**Volume per atom, density, elastic constant C11 and Young's modulus for a set of crystals that contain iron**

SevenNet-l3i5 calculations in SevenNet give the volume per atom, density, elastic constant C11 and Young's modulus of the 17 crystals that contain iron listed here.

| crystal | structure | volume per atom (Å³) | density (g/cm³) | C11 (GPa) | Young's modulus (GPa) |
|---|---|---|---|---|---|
| FeCo2Ni | P4/mmm | 10.332 | 9.338 | 668.0 | 333.83 |
| Fe4N | Pm-3m | 10.121 | 7.790 | 649.9 | 159.38 |
| FeNiIr2 | P4/mmm | 12.696 | 16.316 | 417.5 | 258.25 |
| Fe4Co3 | R3 | 11.589 | 8.191 | 390.7 | 180.23 |
| AlFe3C | Pm-3m | 10.587 | 6.479 | 381.9 | 218.31 |
| FeNi4Pt2 | R-3m | 12.716 | 12.700 | 372.4 | 184.84 |
| FeCo12Ir | R-3 | 11.207 | 10.110 | 301.1 | 201.96 |
| FeNi6Pt | P4/mmm | 11.431 | 10.952 | 289.3 | 216.71 |
| ZrFeP | P-62m | 14.217 | 6.932 | 273.8 | 180.38 |
| Sc2TaNbFe2Ru2 | P4mm | 15.539 | 9.051 | 225.9 | 113.11 |
| Fe2BiSbO6 | R3 | 12.271 | 7.286 | 222.0 | 104.62 |
| SrCaFe2O6 | P4/mmm | 11.634 | 4.787 | 201.2 | 157.72 |
| Sr3Fe2NiO6 | P4/mmm | 14.277 | 5.130 | 168.8 | 122.15 |
| Fe7Ni | Fm-3m | 11.611 | 8.038 | 164.2 | 106.20 |
| CaFeH3 | cubic perovskite | 8.748 | 3.756 | 163.7 | 97.95 |
| FePdSi4 | R-3m | 14.230 | 5.341 | 157.9 | 50.08 |
| MnFe3CoNi3 | P-4m2 | 10.996 | 8.636 | 130.0 | 155.56 |

FeCo2Ni has the highest elastic constant C11, 668.0 GPa, and MnFe3CoNi3 the lowest, 130.0 GPa. A higher elastic constant C11 tends to go with a higher Young's modulus. Fe4N and FeNi6Pt run against this: Fe4N has the higher elastic constant C11 (649.9 GPa against 289.3 GPa), yet its Young's modulus is lower (159.38 GPa against 216.71 GPa).